# Crystals that contain sulfur: maximum atomic spin moment and density of states near the Fermi level

Below are maximum atomic spin moment and density of states near the Fermi level of 19 crystals that contain sulfur. All values were calculated in VASP with r2SCAN. The crystal structures had been relaxed with PBE+D3(BJ) before these calculations.

```
crystal    structure  max. spin moment of an atom (μB)  DOS within 0.2 eV of the Fermi level (states/eV per atom)
ReTeS          P-6m2                              0.76                                                        0.8
Fe4Te3S         P4mm                              2.57                                                        0.7
Fe4Te3S         Pmm2                              2.57                                                        0.6
CoS           P4/nmm                              0.51                                                        0.6
Fe4Te3S         Amm2                              2.60                                                        0.6
VSbS4           P3m1                              1.35                                                        0.5
NbReSe3S        P3m1                              0.60                                                        0.5
MnS           P4/nmm                              1.64                                                        0.5
VNiS4          P-6m2                              0.78                                                        0.5
VSnS4           P2/m                              1.20                                                        0.5
ZrV2Se5S        P3m1                              1.37                                                        0.4
FeSbS4         P-6m2                              2.58                                                        0.4
VWTe2S2        P-6m2                              0.86                                                        0.3
VWTeS3          P3m1                              0.93                                                        0.3
VSn2Se3S3       P3m1                              1.45                                                        0.3
TiPS3            R-3                              0.85                                                        0.2
VS2         P6_3/mmc                              0.97                                                        0.2
VWS4           P-6m2                              0.96                                                        0.1
VWSe3S          P3m1                              1.07                                                        0.1
```

The density of states near the Fermi level does not follow the maximum atomic spin moment in any clear way here. The 4 crystals that contain iron have a mean maximum atomic spin moment of 2.58 μB, the others one of 1.02 μB. The largest maximum atomic spin moment belongs to Fe4Te3S (Amm2), at 2.60 μB. The smallest maximum atomic spin moment belongs to CoS, at 0.51 μB. Although Fe4Te3S (P4mm) and FeSbS4 have almost equal maximum atomic spin moment (2.57 μB, 2.58 μB), the density of states near the Fermi level is 0.7 states/eV per atom for Fe4Te3S (P4mm) and 0.4 states/eV per atom for FeSbS4.